For 13 crystals that contain platinum we have calculated the maximum zone-centre phonon frequency without LO shift, Young's modulus, bulk modulus and minimum optical phonon frequency with PET-OMat-S, using UPET, and the results are collected in the following table.

| crystal | structure | max. phonon at Γ, no LO shift (cm⁻¹) | Young's modulus (GPa) | bulk modulus (GPa) | min. optical phonon at Γ (cm⁻¹) |
|---|---|---|---|---|---|
| Cu3PtSn4 | P2/m | 234.9 | 78 | 85 | 42.6 |
| Mn2Zn4FePt | Pmmm | 241.1 | 141 | 118 | 72.5 |
| Mn6CoPt5 | Pmmm | 272.7 | 135 | 127 | 65.4 |
| Zr2AgPt | P4/mmm | 184.1 | 46 | 127 | 67.6 |
| Co2PtO4 | Imma | 579.9 | 123 | 130 | 131.5 |
| Ti4Pt3RuSi8 | Pm | 435.8 | 116 | 134 | 60.0 |
| FePtSi4 | R-3m | 369.3 | 126 | 153 | 75.1 |
| MnCoNi3Pt3 | Pmm2 | 245.5 | 231 | 173 | 84.6 |
| MnFeNi4Pt2 | Pmm2 | 260.4 | 234 | 180 | 98.0 |
| FeNiPdPt | R3m | 274.7 | 187 | 184 | 61.4 |
| Mn3FePt12 | P4/mmm | 202.0 | 201 | 192 | 45.3 |
| PtIrSi2 | Pm | 434.1 | 229 | 197 | 55.1 |
| TiPt2Mo5 | P-4m2 | 311.7 | 195 | 233 | 79.4 |

The bulk modulus spans a range from 85 GPa for Cu3PtSn4 up to 233 GPa for TiPt2Mo5. A higher bulk modulus mostly goes together with a higher Young's modulus in this table, although some crystals depart from this. The tendency does not hold for Ti4Pt3RuSi8 and Mn2Zn4FePt. Here the crystal with the higher bulk modulus, Ti4Pt3RuSi8 (134 GPa against 118 GPa), has the lower Young's modulus: 116 GPa against 141 GPa.